Here are calculated mean nearest-neighbour distance, density and density of states near the Fermi level for 9 crystals that contain rhodium. The calculations were done with rSCAN in GPAW.

```
crystal     structure  mean nearest-neighbour distance (Å)  density (g/cm³)  DOS within 0.2 eV of the Fermi level (states/eV per atom)
LiIn2Rh       Heusler                               2.8033              8.3                                                        0.4
Li2AlRh         F-43m                               2.5874              4.5                                                        0.3
AlRh        CsCl type                               2.5865              8.1                                                        0.3
LiAl2Rh       Heusler                               2.6007              5.0                                                        0.4
Li4RhH4          I4/m                               1.8088              2.8                                                        0.1
In2Rh    antifluorite                               2.7378              8.7                                                        0.5
Rh2Bi    antifluorite                               2.6760             11.7                                                        0.5
NbRh           P4/mmm                               2.7882             10.4                                                        0.8
SrRhAs       P6_3/mmc                               2.7247              6.3                                                        0.9
```

Where the density of states near the Fermi level is higher, the mean nearest-neighbour distance is usually larger too. One exception is SrRhAs: its density of states near the Fermi level is higher than that of LiIn2Rh (0.9 states/eV per atom against 0.4 states/eV per atom), yet its mean nearest-neighbour distance is smaller (2.7247 Å against 2.8033 Å). Mean nearest-neighbour distance ranges from 1.8088 Å for Li4RhH4 up to 2.8033 Å for LiIn2Rh.